Computed distance to the site's neighbours and change in volume per atom, point defects in crystals that contain nitrogen

Below are 19 point defects in crystals that contain nitrogen with their distance to the site's neighbours and change in volume per atom, all calculated with PET-OMAD-S using UPET 0.3.1.

```
crystal    crystal structure                                              defect  mean distance to neighbours (Å)  change in volume (%)
B4PN3                   Pmm2                           C-doped, cell of 32 atoms                           1.6276                -4.033
GaN                   Cmc2_1  12.5% C, −1.5% biaxial strain in the (11-20) plane                           1.9456                 0.892
TiN                rock salt                          Al-doped, cell of 32 atoms                           2.0439                -0.448
GaInN2                   R3m                          Sn-doped, cell of 28 atoms                           2.0624                -0.111
TiMoN2                 P-6m2                           W-doped, cell of 36 atoms                           2.1140                 0.461
Ti2CN                   R-3m                                               25% O                           2.1732                 0.283
YSc2N3                 P-3m1                          Ti-doped, cell of 36 atoms                           2.1751                -2.407
Si2GeN4                   Pm                                             12.5% S                           2.1795                 7.938
HfTa2NbN4              P-6m2                          Ti-doped, cell of 32 atoms                           2.2011                -1.095
NbW2CN2                   Cm                                              25% Ta                           2.2023                 0.007
TaNb4N5                P-6m2                                                5% C                           2.2137                 0.246
HfTi4N5                 R-3m                          Zr-doped, cell of 40 atoms                           2.2284                 0.132
Nb2W3C2N3               P3m1                           O-doped, cell of 40 atoms                           2.2389                -0.060
Sc5InN6                 C2/m                           C-doped, cell of 24 atoms                           2.2541                 0.994
WN                   WC type                           O-doped, cell of 36 atoms                           2.3001                 0.741
WMoN2                   P3m1                                              25% Sb                           2.3636                 5.812
Ga2AsN                  P3m1                                              25% Ge                           2.4275                -1.125
Sc3GaN4                 R-3m                                               25% S                           2.5600                13.569
Ti2InN              P6_3/mmc                          Ga-doped, cell of 32 atoms                           2.9665                -1.208
```

Sc3GaN4 with 25% S has the largest change in volume per atom in the table, 13.569 %. C-doped B4PN3 has the smallest change in volume per atom, -4.033 %. No clear link between change in volume per atom and distance to the site's neighbours appears in these data.